## Table of volume per atom, density and density of states near the Fermi level for crystals that contain titanium

Below are calculated values of the volume per atom, density and density of states near the Fermi level for 14 crystals that contain titanium. The method is HISS, and the program is the unnamed code. The mean atomic mass is not a result of the calculations. It follows from the formula.

```
crystal             mean atomic mass (u)  volume per atom (Å³)  density (g/cm³)  DOS within 0.2 eV of the Fermi level (states/eV per atom)
Ti2In (P6_3/mmc)                      70                  18.1            6.449                                                       0.58
HfTiSi (P-62m)                        85                  16.9            8.315                                                       0.34
Ti3Al2W (P4/mmm)                      64                  15.9            6.651                                                       0.32
TiNbSi (P-62m)                        56                  15.5            6.022                                                       0.36
Ti2Mo2SiGe (P4mm)                     65                  15.3            7.012                                                       0.43
Ti5Ru3 (P4/mmm)                       68                  14.7            7.648                                                       0.49
TiAlPt2 (P4/mmm)                     116                  14.5           13.294                                                       0.30
TiTaSi3Ge (C2)                        64                  14.4            7.435                                                       0.18
TiIr3 (Cu3Au type)                   156                  14.0           18.576                                                       0.41
Ti2NbMoN2 (Imm2)                      52                  12.3            7.047                                                       0.34
TiV2N (P4/nmm)                        41                  11.3            6.005                                                       0.50
Ti5C2N3 (P-6m2)                       31                   9.9            5.144                                                       0.34
Ti4C3O (Cmmm)                         30                   9.8            5.180                                                       0.21
Ti3NO2 (P-3m1)                        32                   9.5            5.552                                                       0.29
```

The volume per atom is largest for Ti2In, with 18.1 Å³. It is smallest for Ti3NO2, with 9.5 Å³. The table shows a link between the two properties. A larger volume per atom mostly comes with a higher mean atomic mass. Ti3Al2W does not fit the pattern when set beside TiIr3. Its volume per atom is larger (15.9 Å³ against 14.0 Å³). Its mean atomic mass is lower (64 u against 156 u). The 4 crystals that contain nitrogen have a mean volume per atom of 10.8 Å³. For the others, the mean is 14.9 Å³. TiAlPt2 and TiTaSi3Ge are close in volume per atom (14.5 Å³, 14.4 Å³). They differ clearly in mean atomic mass (116 u, 64 u).